How point defects in crystals that contain germanium compare in distance to the site's neighbours, maximum gap near the Fermi level and change in volume per atom

This table gathers 9 point defects in crystals that contain germanium and gives the distance to the site's neighbours, maximum gap near the Fermi level and change in volume per atom of each, as r2SCAN+D3(BJ)-ATM predicts them in the unnamed plane-wave code.

| crystal | crystal structure | defect | mean distance to neighbours (Å) | max. gap near the Fermi level (eV) | change in volume (%) |
|---|---|---|---|---|---|
| Sc2GeTe2Se2 | Imm2 | In-doped, cell of 35 atoms | 2.93 | 0.23 | 1.3 |
| ZrGeTe4 | Cmc2_1 | Sb-doped, cell of 36 atoms | 2.92 | 0.39 | -0.7 |
| Mg2Ge | antifluorite | Ca-doped, cell of 24 atoms | 2.83 | 0.56 | 2.7 |
| Li2CdGeSe4 | I-42m | Zn-doped, cell of 40 atoms | 2.48 | 1.90 | -1.2 |
| ZrGeO4 | P4/nbm | In-doped, cell of 24 atoms | 2.04 | 4.07 | 4.2 |
| SiGe5N8 | Pm | In-doped, cell of 28 atoms | 2.04 | 2.79 | 3.6 |
| GeO2 | Pbcn | Sn-doped, cell of 24 atoms | 2.02 | 2.70 | 3.7 |
| Si3GeO8 | Cmmm | F-doped, cell of 48 atoms | 1.95 | 4.02 | 1.8 |
| Sc2Ge2O7 | C2/m | Si-doped, cell of 33 atoms | 1.63 | 5.09 | -1.5 |

In these crystals, the change in volume per atom does not follow the maximum gap near the Fermi level in any clear way.